The table below lists the density, formation energy and mean nearest-neighbour distance of 10 crystals that contain germanium, calculated with PBE in VASP 6.6.1. No calculation was needed for the mean atomic mass, which followed from the formula. Whether each of these crystals could be synthesised was outside what the calculations showed. Some had been proposed only on paper.

```
crystal            density (g/cm³)  formation energy (eV/atom)  mean atomic mass (u)  mean nearest-neighbour distance (Å)
Pd8SiGe3 (P-6m2)            10.015                      −0.416                  91.4                                2.576
NbW3Si6Ge2 (C2/m)            9.224                      −0.258                  79.8                                2.651
MgCo6Ge6 (P6/mmm)            7.882                      −0.232                  62.6                                2.447
Ni3MoSi2Ge2 (Pm)             7.124                      −0.236                  59.2                                2.389
ZrTiGe2 (Pmma)               6.594                      −0.516                  71.1                                2.719
EuGeN2 (P3m1)                6.488                      −0.304                  63.2                                2.015
Ge4Se3S (Pmmm)               5.263                      −0.202                  69.9                                2.784
In2SiGeO7 (C2/m)             5.171                      −1.931                  40.2                                1.781
Si5Ge2SnC4 (P3m1)            4.274                       0.340                  37.7                                1.992
Mg7GeN6 (Ibam)               3.215                      −0.616                  23.3                                2.023
```

As a rule, where the mean nearest-neighbour distance was larger, the mean atomic mass was higher too. Ge4Se3S and Pd8SiGe3 went against this trend. Ge4Se3S had the larger mean nearest-neighbour distance of the two (2.784 Å against 2.576 Å), yet its mean atomic mass was lower: 69.9 u against 91.4 u. A pair with almost equal mean nearest-neighbour distance but distinct mean atomic mass was EuGeN2 and Mg7GeN6: 2.015 Å and 2.023 Å, against 63.2 u and 23.3 u.